### Films with (11-20) faces that contain tin: electron affinity and band gap

We calculate the electron affinity and band gap of 9 films with (11-20) faces that contain tin with WC, using SIESTA 5.4.2, and collect the results below. These calculations use structures previously relaxed with PBEsol.

| crystal | crystal structure | film | electron affinity (eV) | band gap (eV) |
|---|---|---|---|---|
| CdSnP2(11-20) | P3m1 | 6.2 Å | 5.10 | 0.151 |
| GeSn2Te2Se(11-20) | P3m1 | 6.4 Å | 4.16 | 0.385 |
| SnGeSiC(11-20) | R3m | 3.7 Å | 4.02 | 0.823 |
| Ge2Sn(11-20) | P3m1 | 8.5 Å, H-capped | 3.57 | 0.830 |
| CdSnTe2(11-20) | R-3m | 4.4 Å | 4.03 | 0.832 |
| Si3Sn(11-20) | R3m | 8.1 Å, H-capped | 3.50 | 1.099 |
| SnPb4TeSe4(11-20) | R3m | 4.3 Å | 3.28 | 1.358 |
| Si2Ge3Sn(11-20) | P3m1 | 4.1 Å, H-capped | 2.86 | 2.079 |
| SiGe2Sn(11-20) | P3m1 | 4.1 Å, H-capped | 2.72 | 2.619 |

At 5.10 eV, the electron affinity of CdSnP2(11-20) is the largest in the set. SiGe2Sn(11-20) has the smallest, 2.72 eV. Crystals with a larger electron affinity mostly have a smaller band gap.

CdSnTe2(11-20) and SnGeSiC(11-20) go the other way. CdSnTe2(11-20) has the larger electron affinity, 4.03 eV against 4.02 eV, and still its band gap is larger, 0.832 eV against 0.823 eV. The mean electron affinity is 3.27 eV over the 4 crystals that contain silicon and 4.03 eV over the others.